The values in this table come from HSE03 calculations in VASP and cover the minimum direct gap, ionisation energy and electron affinity of 11 films with (11-20) faces. The crystal structures come from a prior relaxation with r2SCAN.

```
crystal,crystal structure,film,minimum direct gap (eV),ionisation energy (eV),electron affinity (eV)
Ge4SnTe4Se(11-20),R3m,4.2 Å,1.2,5.1,3.90
AlGaIn3P5(11-20),R3m,6.1 Å,1.2,5.7,4.58
InSb(11-20),wurtzite,9.2 Å,1.5,5.1,3.59
ZnHgTeSe(11-20),P3m1,8.6 Å,1.7,5.9,4.16
AlGaPN(11-20),P3m1,7.0 Å,1.9,5.6,3.71
CdHgSeS(11-20),R3m,4.2 Å,2.2,6.1,3.87
Cd2HgTeS2(11-20),P3m1,4.3 Å,2.5,6.0,3.53
ScGaN2(11-20),P3m1,8.4 Å,2.6,4.8,2.21
Al3GaInP5(11-20),R3m,3.9 Å,2.8,6.2,3.52
Cd2PCl(11-20),P3m1,4.3 Å,2.9,6.0,3.49
MgZnO2(11-20),R3m,8.1 Å,3.2,6.4,3.18
```

Where the electron affinity is larger, the minimum direct gap is mostly smaller. CdHgSeS(11-20) departs from this tendency: its electron affinity is larger than that of InSb(11-20) (3.87 eV against 3.59 eV), yet its minimum direct gap is larger (2.2 eV against 1.5 eV). For InSb(11-20) and Cd2HgTeS2(11-20), the minimum direct gap differs clearly (1.5 eV and 2.5 eV), although the electron affinity is nearly the same (3.59 eV and 3.53 eV). AlGaIn3P5(11-20) has the largest electron affinity in the table, at 4.58 eV, and ScGaN2(11-20) the smallest, at 2.21 eV.